# Calculated minimum direct gaps for crystals that contain oxygen

For 10 crystals that contain oxygen, the minimum direct gaps were calculated with PBEsol+U, using Elk. The results are collected in the table that follows. Relaxation of the crystal structures preceded these calculations and was carried out with PBEsol. The column for mean atomic mass stands apart from the others, since it is obtained from the formula alone.

\begin{tabular}{lrrr}
\hline
crystal & structure & minimum direct gap (eV) & mean atomic mass (u) \\
\hline
ZrHfO4 & P-4m2 & 4.317 & 56 \\
CaO & rock salt & 3.916 & 28 \\
SrHfO3 & cubic perovskite & 3.891 & 63 \\
SrZrO3 & cubic perovskite & 3.571 & 45 \\
SrO & rock salt & 3.275 & 52 \\
HfTiO4 & P-4m2 & 2.659 & 48 \\
ZnO & rock salt & 2.343 & 41 \\
SrSnO3 & cubic perovskite & 2.143 & 51 \\
HfSnO4 & P-4m2 & 2.017 & 60 \\
ZrTiGe2O6 & Fm-3m & 1.682 & 38 \\
\hline
\end{tabular}

The spread in minimum direct gap is bounded by ZrTiGe2O6, at 1.682 eV, and ZrHfO4, at 4.317 eV. In this table, the minimum direct gap and the mean atomic mass show no clear relation to each other. Similar minimum direct gaps of 3.916 eV and 3.891 eV conceal a clear difference in mean atomic mass between CaO and SrHfO3: 28 u compared with 63 u.